Density of states near the Fermi level and outward shift of the neighbours for a set of titanium vacancies

The table below holds the density of states near the Fermi level and outward shift of the neighbours for 8 titanium vacancies. All values are computed with LDA in CP2K.

| crystal | crystal structure | defect | DOS within 0.4 eV of the Fermi level (states/eV per atom) | mean outward shift of neighbours (Å) |
|---|---|---|---|---|
| TiSeS | P3m1 | Ti vacancy, cell of 26 atoms | 0.34 | 0.03 |
| TiMoTe2Se2 | P-6m2 | Ti vacancy, cell of 23 atoms | 0.37 | 0.02 |
| TiAl4Cu | I-4m2 | Ti vacancy, cell of 23 atoms | 0.38 | -0.01 |
| TiVS4 | P-3m1 | Ti vacancy, −2.4% biaxial strain in the (0001) plane, cell of 23 atoms | 0.62 | -0.05 |
| Ti4CN3 | Pm-3m | Ti vacancy (next to 2 C and 4 N), cell of 31 atoms | 0.31 | 0.04 |
| TiSnSe4 | P-3m1 | Ti vacancy, cell of 23 atoms | 0.31 | -0.08 |
| TiSb2 | I4/mcm | Ti vacancy, cell of 23 atoms | 0.48 | 0.01 |
| TiSnTe4 | P2/m | Ti vacancy, cell of 23 atoms | 0.63 | 0.06 |

I could not find a clear link between the density of states near the Fermi level and the outward shift of the neighbours in these data. Averaged over the 3 crystals that contain selenium, the density of states near the Fermi level is 0.34 states/eV per atom. For the rest it is 0.48 states/eV per atom.